## Band gap and effective electron mass of crystals that contain lutetium

For 6 crystals that contain lutetium we computed the band gap and effective electron mass with PBE+D3(BJ) in GPAW 26.7.0, and the results are collected in the table. We did not relax the structures with the same method. They had been relaxed with PBE before these calculations. The mean atomic mass in the table is not a result of the calculations but follows directly from the formula.

```
crystal    structure  mean atomic mass (u)  band gap (eV)  electron mass (mₑ)
Lu2CdS4       spinel                    84          1.125                 0.2
Lu2ZnS4       spinel                    78          0.698                 0.2
LuGaO3           R3c                    59          3.041                 0.4
Lu2AlGaO6         R3                    54          4.026                 0.4
LuGa3O6           Cm                    48          2.154                 0.3
LaLuAl2O6      I-42m                    46          3.908                 0.8
```

Crystals with a larger band gap tend to have a larger effective electron mass as well, though this is not a strict rule. An example that breaks the trend is Lu2AlGaO6, which has a larger band gap than LaLuAl2O6 (4.026 eV and 3.908 eV) but an effective electron mass that is smaller (0.4 mₑ and 0.8 mₑ).